# Calculated ionisation energy, minimum direct gap and mean nearest-neighbour distance of films with (100) faces that contain oxygen

Here are 19 films with (100) faces that contain oxygen with their ionisation energy, minimum direct gap and mean nearest-neighbour distance. Every value comes from a PBE calculation run in VASP.

```json
[
  {"crystal": "Sr2PdO3(100)", "crystal structure": "Immm", "film": "3.6 Å", "ionisation energy (eV)": 1.654, "minimum direct gap (eV)": 0.64, "mean nearest-neighbour distance (Å)": 2.15},
  {"crystal": "Na2Ag2TeO(100)", "crystal structure": "Cmm2", "film": "8.2 Å", "ionisation energy (eV)": 3.718, "minimum direct gap (eV)": 1.52, "mean nearest-neighbour distance (Å)": 2.24},
  {"crystal": "YZnAsO(100)", "crystal structure": "P4/nmm", "film": "4.0 Å", "ionisation energy (eV)": 4.237, "minimum direct gap (eV)": 1.02, "mean nearest-neighbour distance (Å)": 2.28},
  {"crystal": "Mg2Zn3O5(100)", "crystal structure": "C2/m", "film": "6.8 Å", "ionisation energy (eV)": 5.198, "minimum direct gap (eV)": 1.93, "mean nearest-neighbour distance (Å)": 2.04},
  {"crystal": "Sr2MgWO6(100)", "crystal structure": "I4/m", "film": "8.4 Å", "ionisation energy (eV)": 5.304, "minimum direct gap (eV)": 1.92, "mean nearest-neighbour distance (Å)": 2.00},
  {"crystal": "NaCuO2(100)", "crystal structure": "C2/m", "film": "11.5 Å", "ionisation energy (eV)": 5.506, "minimum direct gap (eV)": 0.78, "mean nearest-neighbour distance (Å)": 1.98},
  {"crystal": "LaAlO3(100)", "crystal structure": "I4/mcm", "film": "5.4 Å", "ionisation energy (eV)": 5.655, "minimum direct gap (eV)": 3.63, "mean nearest-neighbour distance (Å)": 1.96},
  {"crystal": "ZrSO(100)", "crystal structure": "P4/nmm", "film": "7.2 Å", "ionisation energy (eV)": 5.901, "minimum direct gap (eV)": 1.87, "mean nearest-neighbour distance (Å)": 2.29},
  {"crystal": "HfO2(100)", "crystal structure": "P4_2/nmc", "film": "7.2 Å", "ionisation energy (eV)": 5.906, "minimum direct gap (eV)": 3.87, "mean nearest-neighbour distance (Å)": 2.02},
  {"crystal": "SrSnO3(100)", "crystal structure": "Pnma", "film": "8.7 Å", "ionisation energy (eV)": 5.983, "minimum direct gap (eV)": 1.37, "mean nearest-neighbour distance (Å)": 2.13},
  {"crystal": "CsClO3(100)", "crystal structure": "Pmn2_1", "film": "9.8 Å", "ionisation energy (eV)": 6.251, "minimum direct gap (eV)": 5.29, "mean nearest-neighbour distance (Å)": 1.84},
  {"crystal": "ZrHfO4(100)", "crystal structure": "I-4m2", "film": "6.0 Å", "ionisation energy (eV)": 6.447, "minimum direct gap (eV)": 3.89, "mean nearest-neighbour distance (Å)": 1.99},
  {"crystal": "GaInO3(100)", "crystal structure": "C2/m", "film": "6.5 Å", "ionisation energy (eV)": 6.744, "minimum direct gap (eV)": 1.82, "mean nearest-neighbour distance (Å)": 1.94},
  {"crystal": "SnO2(100)", "crystal structure": "I4/m", "film": "5.4 Å", "ionisation energy (eV)": 6.884, "minimum direct gap (eV)": 0.47, "mean nearest-neighbour distance (Å)": 2.05},
  {"crystal": "ScTaO4(100)", "crystal structure": "Cmmm", "film": "6.7 Å", "ionisation energy (eV)": 6.979, "minimum direct gap (eV)": 2.08, "mean nearest-neighbour distance (Å)": 1.90},
  {"crystal": "CdSnO3(100)", "crystal structure": "C2/m", "film": "5.8 Å", "ionisation energy (eV)": 6.984, "minimum direct gap (eV)": 1.06, "mean nearest-neighbour distance (Å)": 2.12},
  {"crystal": "TiGeO4(100)", "crystal structure": "Cmmm", "film": "13.0 Å", "ionisation energy (eV)": 7.596, "minimum direct gap (eV)": 1.62, "mean nearest-neighbour distance (Å)": 1.87},
  {"crystal": "SiGeO4(100)", "crystal structure": "Cmmm", "film": "12.3 Å", "ionisation energy (eV)": 8.019, "minimum direct gap (eV)": 2.55, "mean nearest-neighbour distance (Å)": 1.78},
  {"crystal": "ZnSO4(100)", "crystal structure": "I-4", "film": "5.0 Å", "ionisation energy (eV)": 8.209, "minimum direct gap (eV)": 4.30, "mean nearest-neighbour distance (Å)": 1.55}
]
```

Here ionisation energy and mean nearest-neighbour distance pull in opposite directions. Where the ionisation energy is higher, the mean nearest-neighbour distance is usually smaller. The trend does not hold for CdSnO3(100) and LaAlO3(100). With 6.984 eV against 5.655 eV, CdSnO3(100) is the one whose ionisation energy is higher, but its mean nearest-neighbour distance is larger (2.12 Å against 1.96 Å). No crystal in the table exceeds the mean nearest-neighbour distance of ZrSO(100), at 2.29 Å, and none falls below that of ZnSO4(100), at 1.55 Å.